This section reports calculated values of the formation energy and mean nearest-neighbour distance for 17 crystals of four elements. All calculations were carried out in the unnamed code at the PBEsol level.

```
crystal      structure  formation energy (eV/atom)  mean nearest-neighbour distance (Å)
TiTa2NbCo8        P3m1                     -0.2649                                2.458
ZrTi2TaSi8        Amm2                     -0.6159                                2.510
Ba2CaZr3O9       P-3m1                     -3.3130                                2.243
Hf2Si4Ge5C        P3m1                      0.3057                                2.304
ZrVSiC             R3m                     -0.5419                                2.238
KLiNb2O6            R3                     -2.5646                                1.980
AlGa4InSb6          R3                     -0.0957                                2.660
TaNbTe4Se4          P2                     -0.4419                                2.699
Ba2GaFe3O8          P3                     -1.8035                                1.982
Ga5InAs2N8       P-42m                     -0.0113                                1.996
CdCu2SiSe4        Ama2                     -0.2559                                2.367
Nb6SiC2O3           C2                     -0.9711                                2.237
Y3TiCd5Si6        P31m                     -0.2781                                2.638
AlGa3In2As6         C2                     -0.2785                                2.489
AlIn3AsN3         P3m1                     -0.1103                                2.122
CuAgSi4Sb6          Cm                      0.1949                                2.552
Y2Sc4As3Te3        P-1                     -1.4193                                2.767
```

No clear relation between formation energy and mean nearest-neighbour distance can be seen in this table. Of all crystals listed, Y2Sc4As3Te3 shows the largest mean nearest-neighbour distance (2.767 Å). At the other end of the range stands KLiNb2O6, with 1.980 Å.